This page gives calculated work function and mean nearest-neighbour distance for 11 single layers. The calculations were done in VASP 6.6.1 at the PBEsol level.

```
crystal	work function (eV)	mean nearest-neighbour distance (Å)
AlSb	4.177	2.79
Au2Te2Se	4.784	2.71
Zr2Te3Se	4.929	2.77
TaNb3Al4Te16	4.934	2.76
Ti2Te3S	5.038	2.57
Cu4SO3	5.079	1.96
ZrSn2Te4SeS	5.258	2.74
In4Te3S3	5.336	2.65
Zr2SnTeSe3S2	5.431	2.63
Ta2VS6	5.951	2.39
VO2	7.742	1.93
```

In terms of work function, AlSb sits at the low end with 4.177 eV and VO2 at the high end with 7.742 eV. On the whole, the mean nearest-neighbour distance and the work function move in opposite directions: a larger mean nearest-neighbour distance tends to come with a smaller work function. The trend breaks for Zr2SnTeSe3S2 and Cu4SO3. Zr2SnTeSe3S2 has a mean nearest-neighbour distance of 2.63 Å and Cu4SO3 one of 1.96 Å, yet the work function is 5.431 eV for Zr2SnTeSe3S2 and 5.079 eV for Cu4SO3, so larger for Zr2SnTeSe3S2.